# Calculated formation energy, density, volume per atom and Young's modulus of crystals that contain indium

The following table holds calculated values. It gives the formation energy, density, volume per atom and Young's modulus for 17 crystals that contain indium. The calculations used PET-OMAD-S in UPET 0.3.1.

| crystal | structure | formation energy (eV/atom) | density (g/cm³) | volume per atom (Å³) | Young's modulus (GPa) |
|---|---|---|---|---|---|
| GaInS3 | Cm | -0.5730 | 4.43 | 21.03 | 63 |
| Ga2In3Sb4N | R3m | 0.0809 | 5.85 | 27.95 | 45 |
| YSc6InN8 | Cmmm | -1.7481 | 5.18 | 11.73 | 330 |
| Li3In2 | R-3m | -0.3325 | 4.52 | 18.42 | 53 |
| GaIn5As3P3 | Cm | -0.2095 | 5.15 | 25.86 | 74 |
| Ga2InAsP2 | I-4m2 | -0.2917 | 4.77 | 22.67 | 88 |
| LaSc4InN6 | C2/m | -1.4490 | 5.71 | 12.55 | 220 |
| AlIn4Sb5 | Cm | -0.0792 | 5.45 | 33.38 | 53 |
| In3SbP2 | C222_1 | -0.1330 | 5.20 | 28.12 | 66 |
| AlGa4InN6 | P3 | -0.6487 | 5.91 | 11.83 | 233 |
| ScAlGaIn3N6 | Cm | -0.5884 | 5.77 | 13.68 | 156 |
| GaIn5As6 | Pm | -0.2057 | 5.54 | 27.32 | 67 |
| AlIn5As3P3 | Cm | -0.2442 | 4.93 | 25.79 | 74 |
| Al3InSb2As2 | Pm | -0.2191 | 4.51 | 27.11 | 70 |
| GaIn4Sb2P3 | Cm | -0.1330 | 5.23 | 27.50 | 66 |
| In5Sb3As2 | R3m | -0.1043 | 5.65 | 32.01 | 54 |
| Sc7InN8 | Cmmm | -1.8040 | 4.97 | 11.32 | 345 |

The table shows a tendency. The Young's modulus mostly falls as the formation energy grows. Compare GaIn5As3P3 with GaInS3. The formation energy is higher for GaIn5As3P3 (-0.2095 eV/atom against -0.5730 eV/atom). The Young's modulus is higher for GaIn5As3P3 (74 GPa against 63 GPa). This runs against the tendency. The tendency also fails for GaIn5As6 and Li3In2. Here GaIn5As6 has a higher formation energy (-0.2057 eV/atom versus -0.3325 eV/atom). Its Young's modulus, however, is higher (67 GPa versus 53 GPa). The 4 crystals that contain scandium have a mean Young's modulus of 263 GPa. The remaining crystals have a mean of 77 GPa.